A look at point defects in crystals that contain tungsten through their substitution energy, distance to the site's neighbours and change in volume per atom

Using VASP and the PBE+D3(BJ) method, we computed the substitution energy, distance to the site's neighbours and change in volume per atom for 10 point defects in crystals that contain tungsten, and the table gathers them in one place.

| crystal | crystal structure | defect | substitution energy (eV) | mean distance to neighbours (Å) | change in volume (%) |
|---|---|---|---|---|---|
| WMo3S8 | Pmm2 | Bi-doped, cell of 24 atoms | 6.31 | 2.62 | 5.1 |
| WMoTeS3 | P3m1 | Bi-doped, cell of 36 atoms | 4.49 | 2.90 | 2.8 |
| W2Mo2Se5S3 | P3m1 | In-doped, cell of 36 atoms | 4.24 | 2.72 | 2.2 |
| NbWTeSe3 | P3m1 | In-doped, cell of 24 atoms | 2.67 | 2.91 | 1.1 |
| WMoSeS3 | P3m1 | Nb-doped, cell of 36 atoms | -0.65 | 2.50 | 0.5 |
| WS2 | P6_3/mmc | Ta-doped, cell of 24 atoms | -0.64 | 2.43 | 0.4 |
| NbWSe3S | P3m1 | Mo-doped, cell of 24 atoms | -0.38 | 2.54 | 0.0 |
| WMoS4 | P-6m2 | Sb-doped, +2% biaxial strain in the (0001) plane, cell of 24 atoms | 5.18 | 2.52 | -0.3 |
| W4SeS7 | Cm | P-doped, cell of 24 atoms | 1.76 | 2.42 | -0.8 |
| W2Se3S | P3m1 | V-doped, cell of 24 atoms | -0.29 | 2.43 | -0.8 |

Of the crystals in the table, 5 contain molybdenum. Their mean change in volume per atom is 2.1 %, against 0.0 % for the others. As a rule of thumb, the change in volume per atom follows the distance to the site's neighbours here. A crystal whose distance to the site's neighbours is larger mostly has a change in volume per atom that is larger. Compare In-doped NbWTeSe3 and Bi-doped WMo3S8: the distance to the site's neighbours is larger for In-doped NbWTeSe3 (2.91 Å, against 2.62 Å), while the change in volume per atom is smaller (1.1 %, against 5.1 %). Each defect here is neutral, and its energy is defined with respect to the pure elements, with which atoms are exchanged.